## Values of band gaps for crystals of two elements

Below are 11 crystals of two elements. Their band gaps come from calculations with HISS, run in the unnamed plane-wave code. Before these calculations, each structure had been relaxed with rVV10. One column needs no calculation at all. The mean atomic mass comes straight from the chemical formula.

| crystal | mean atomic mass (u) | band gap (eV) |
|---|---|---|
| MoO3 (Cmcm) | 36 | 1.60 |
| SeC (P2_13) | 45 | 2.79 |
| ZrS2 (R-3m) | 52 | 2.04 |
| SnS2 (R-3m) | 61 | 2.20 |
| SiSe2 (CdI2 type) | 62 | 1.23 |
| TeC (P2_13) | 70 | 0.00 |
| MoSe3 (Cmcm) | 83 | 0.00 |
| PbS2 (R-3m) | 90 | 0.00 |
| As2Te3 (R-3m) | 107 | 0.48 |
| HgO (Pnma) | 108 | 2.74 |
| PbO (Pbcm) | 112 | 3.31 |

Put the band gap column next to the mean atomic mass column and no pattern appears. In this set there is no clear link between them.